Listed are 16 films that contain carbon with their density of states near the Fermi level and work function, each calculated with PBE in GPAW 26.7.0. The crystal structures had been relaxed beforehand with PBEsol.

```json
[
  {"crystal": "LiC6(10-10)", "crystal structure": "P6/mmm", "film": "3.7 Å", "DOS within 0.2 eV of the Fermi level (states/eV per atom)": 0.18, "work function (eV)": 6.2},
  {"crystal": "Si3C(11-20)", "crystal structure": "R3m", "film": "4.9 Å", "DOS within 0.2 eV of the Fermi level (states/eV per atom)": 0.36, "work function (eV)": 5.0},
  {"crystal": "Nb3WC4(110)", "crystal structure": "–", "film": "13 Å, W at the surface", "DOS within 0.2 eV of the Fermi level (states/eV per atom)": 0.38, "work function (eV)": 4.7},
  {"crystal": "W6C5(010)", "crystal structure": "C2/m", "film": "9.1 Å", "DOS within 0.2 eV of the Fermi level (states/eV per atom)": 0.47, "work function (eV)": 4.7},
  {"crystal": "Si3Ge3C2(11-20)", "crystal structure": "P3m1", "film": "8.4 Å", "DOS within 0.2 eV of the Fermi level (states/eV per atom)": 0.25, "work function (eV)": 4.3},
  {"crystal": "Nb3VC4(110)", "crystal structure": "–", "film": "13 Å, V at the surface", "DOS within 0.2 eV of the Fermi level (states/eV per atom)": 0.52, "work function (eV)": 4.3},
  {"crystal": "TaNbCN(11-20)", "crystal structure": "R3m", "film": "4.7 Å", "DOS within 0.2 eV of the Fermi level (states/eV per atom)": 0.59, "work function (eV)": 4.1},
  {"crystal": "Zr3Ti2C5(110)", "crystal structure": "–", "film": "8 Å, Ti at the surface", "DOS within 0.2 eV of the Fermi level (states/eV per atom)": 0.58, "work function (eV)": 4.1},
  {"crystal": "TaWC(11-20)", "crystal structure": "P3m1", "film": "7.7 Å", "DOS within 0.2 eV of the Fermi level (states/eV per atom)": 0.71, "work function (eV)": 3.9},
  {"crystal": "Zr2Hf3C5(001)", "crystal structure": "–", "film": "12 Å, Zr at the surface", "DOS within 0.2 eV of the Fermi level (states/eV per atom)": 0.15, "work function (eV)": 3.9},
  {"crystal": "Hf3Nb2C5(001)", "crystal structure": "–", "film": "12 Å, Nb at the surface", "DOS within 0.2 eV of the Fermi level (states/eV per atom)": 0.17, "work function (eV)": 3.7},
  {"crystal": "TiNbC2(10-10)", "crystal structure": "R-3m", "film": "3.6 Å", "DOS within 0.2 eV of the Fermi level (states/eV per atom)": 0.38, "work function (eV)": 3.6},
  {"crystal": "Ta2NbC3(110)", "crystal structure": "I4/mmm", "film": "8.9 Å", "DOS within 0.2 eV of the Fermi level (states/eV per atom)": 0.36, "work function (eV)": 3.5},
  {"crystal": "Ta2VC3(110)", "crystal structure": "I4/mmm", "film": "4.4 Å", "DOS within 0.2 eV of the Fermi level (states/eV per atom)": 0.44, "work function (eV)": 3.4},
  {"crystal": "HfTaNbC3(010)", "crystal structure": "Imm2", "film": "9.0 Å", "DOS within 0.2 eV of the Fermi level (states/eV per atom)": 0.23, "work function (eV)": 3.4},
  {"crystal": "Sr4AuHgC2(001)", "crystal structure": "–", "film": "10 Å, Hg at the surface", "DOS within 0.2 eV of the Fermi level (states/eV per atom)": 1.06, "work function (eV)": 2.8}
]
```

No clear relation between density of states near the Fermi level and work function emerges from the table. Of the crystals listed, LiC6(10-10) has the largest work function, at 6.2 eV, and Sr4AuHgC2(001) the smallest work function, at 2.8 eV.